The table below lists the electron affinity and band gap of 8 films with (110) faces, all calculated with rev-vdW-DF2 in VASP. Before these calculations, the structures were relaxed with a different method, PBEsol.

```
crystal      crystal structure                    film  electron affinity (eV)  band gap (eV)
GaP(110)                     –  10 Å, P at the surface                     4.6            0.9
ZnSnP2(110)              I-42d                   4.0 Å                     4.4            1.1
GaAs(110)          zinc blende                  12.1 Å                     4.2            0.9
Pb2TeS(110)             P4/mmm                  12.6 Å                     4.1            0.5
ZnSe(110)          zinc blende                  10.0 Å                     4.1            1.7
Si(110)                diamond         7.7 Å, H-capped                     3.7            1.2
YAl2N3(110)             Cmc2_1                   5.0 Å                     2.2            1.5
KH(110)              rock salt                   7.9 Å                     1.4            2.2
```

The largest band gap belongs to KH(110) (2.2 eV). The smallest band gap belongs to Pb2TeS(110) (0.5 eV). On the whole, the electron affinity goes down as the band gap goes up: where the band gap is larger, the electron affinity tends to be smaller. The tendency does not hold everywhere. Compare ZnSnP2(110) and Pb2TeS(110): the band gap is 1.1 eV for ZnSnP2(110) and 0.5 eV for Pb2TeS(110), while the electron affinity is 4.4 eV for ZnSnP2(110) and 4.1 eV for Pb2TeS(110), so the electron affinity of ZnSnP2(110) is larger.